### Calculated change in volume per atom and distance to the site's neighbours for point defects in crystals that contain phosphorus

Below are the change in volume per atom and distance to the site's neighbours of 7 point defects in crystals that contain phosphorus, all computed with PBEsol using GPAW.

```json
[
  {"crystal": "K4HgP2", "crystal structure": "R-3m", "defect": "25% Ba, +0.8% biaxial strain in the (0001) plane", "change in volume (%)": 3.51, "mean distance to neighbours (Å)": 3.63},
  {"crystal": "In3AsP2", "crystal structure": "I4/mmm", "defect": "16.7% Pb", "change in volume (%)": 2.38, "mean distance to neighbours (Å)": 2.80},
  {"crystal": "Al4As3P", "crystal structure": "Pmm2", "defect": "Cd-doped, cell of 32 atoms", "change in volume (%)": 0.99, "mean distance to neighbours (Å)": 2.58},
  {"crystal": "Al2InP3", "crystal structure": "Cm", "defect": "Sn-doped, cell of 36 atoms", "change in volume (%)": 0.28, "mean distance to neighbours (Å)": 2.56},
  {"crystal": "TaNbP2", "crystal structure": "Pc", "defect": "12.5% Si", "change in volume (%)": 0.76, "mean distance to neighbours (Å)": 2.56},
  {"crystal": "MoP", "crystal structure": "WC type", "defect": "W-doped, +1.2% biaxial strain in the (0001) plane, cell of 36 atoms", "change in volume (%)": 0.04, "mean distance to neighbours (Å)": 2.45},
  {"crystal": "TaWMoP3", "crystal structure": "Amm2", "defect": "16.7% C", "change in volume (%)": -4.28, "mean distance to neighbours (Å)": 2.35}
]
```

K4HgP2 with 25% Ba has the largest distance to the site's neighbours in the table, 3.63 Å, and TaWMoP3 with 16.7% C the smallest distance to the site's neighbours, 2.35 Å. A larger distance to the site's neighbours tends to go with a larger change in volume per atom.